The table lists 18 crystals that contain aluminium with their density, mean nearest-neighbour distance and formation energy. We calculated these values with MACE-MPA-0+D3(BJ), using MACE. The mean atomic mass follows from the composition. It is not an output of the calculations.

| crystal | density (g/cm³) | mean nearest-neighbour distance (Å) | mean atomic mass (u) | formation energy (eV/atom) |
|---|---|---|---|---|
| AlIn5N6 (P31m) | 6.440 | 2.05 | 57.09 | -0.286 |
| TaAlO4 (C2/m) | 6.267 | 1.87 | 45.32 | -3.127 |
| AlIn3Hg2Te8 (C2) | 6.197 | 2.75 | 128.10 | -0.264 |
| AlGa2InO6 (R3) | 6.168 | 1.94 | 37.72 | -2.274 |
| La2Y2ScAl3O12 (P-4) | 5.787 | 2.00 | 38.68 | -3.571 |
| Al2HgTe4 (I-4) | 5.641 | 2.66 | 109.28 | -0.318 |
| SrAl2SnO6 (R32) | 5.584 | 1.97 | 35.63 | -2.663 |
| LaScAl2O6 (I-42m) | 5.419 | 1.98 | 33.38 | -3.446 |
| LaScAl2O6 (R32) | 5.382 | 1.96 | 33.38 | -3.457 |
| YAlO3 (R-3c) | 5.354 | 1.96 | 32.78 | -3.549 |
| AlAgSe2 (I-42d) | 5.001 | 2.46 | 73.20 | -0.588 |
| MgZrAl2O6 (R32) | 4.646 | 1.91 | 26.55 | -3.178 |
| Al6GaSb7 (R3m) | 4.449 | 2.66 | 77.42 | -0.090 |
| Al5InN6 (P3m1) | 4.124 | 1.90 | 27.81 | -1.250 |
| Al2Ge4O11 (P-1) | 3.634 | 1.75 | 30.62 | -2.213 |
| ScAlN2 (Pna2_1) | 3.463 | 1.93 | 24.99 | -1.635 |
| AlPO4 (P3_121) | 2.606 | 1.57 | 20.33 | -2.841 |
| Al3P2N (P3m1) | 2.605 | 2.13 | 26.15 | -0.645 |

AlIn5N6 has the highest density in the table, at 6.440 g/cm³. Al3P2N has the lowest, at 2.605 g/cm³. Crystals with a higher mean atomic mass tend to have a higher density. The trend is not strict.

The trend does not hold for Al6GaSb7 and SrAl2SnO6. Al6GaSb7 has a mean atomic mass of 77.42 u, which is higher than the 35.63 u of SrAl2SnO6. Its density of 4.449 g/cm³ is still lower than the 5.584 g/cm³ of SrAl2SnO6. Although its atoms are heavier, Al6GaSb7 is less dense than SrAl2SnO6. Its atoms take up more room, at 28.90 Å³ against 10.60 Å³ per atom. Density equals mean atomic mass over volume per atom. The larger volume of Al6GaSb7 fully accounts for its lower density. With mean atomic masses of 26.55 u and 26.15 u, MgZrAl2O6 and Al3P2N are almost equal in mean atomic mass. Their densities, 4.646 g/cm³ and 2.605 g/cm³, are well apart. The results say nothing about whether all of these crystals can be made. Several may exist only on paper.